**Computed volume per atom and density for crystals of space group R-3m that contain platinum**

This entry gives the calculated volume per atom and density for 7 crystals of space group R-3m that contain platinum, obtained with WC in SIESTA 5.4.2. The formula gives the mean atomic mass directly. It is not an outcome of the calculations.

```
crystal     volume per atom (Å³)  density (g/cm³)  mean atomic mass (u)
Al4CdPt                    19.01              6.0                    69
Ca2Pt3O8                   13.17              7.7                    61
Sr2Pt3O8                   14.25              8.0                    68
Cu6Pt                      12.08             11.3                    82
Cu4Pt                      12.34             12.1                    90
MnFeCo3Pt3                 12.88             14.1                   109
CuPt                       13.47             15.9                   129
```

In most pairs of crystals, the one with the higher mean atomic mass also has the higher density. Against the trend, the density of Al4CdPt is lower than that of Ca2Pt3O8, 6.0 g/cm³ against 7.7 g/cm³, although its mean atomic mass is higher, 69 u against 61 u. The lower density of Al4CdPt compared with Ca2Pt3O8 comes from the volume per atom, 19.01 Å³ against 13.17 Å³. This outweighs the heavier atoms of Al4CdPt. The mean density is 13.1 g/cm³ for the 3 crystals that contain copper and 8.9 g/cm³ for all other entries.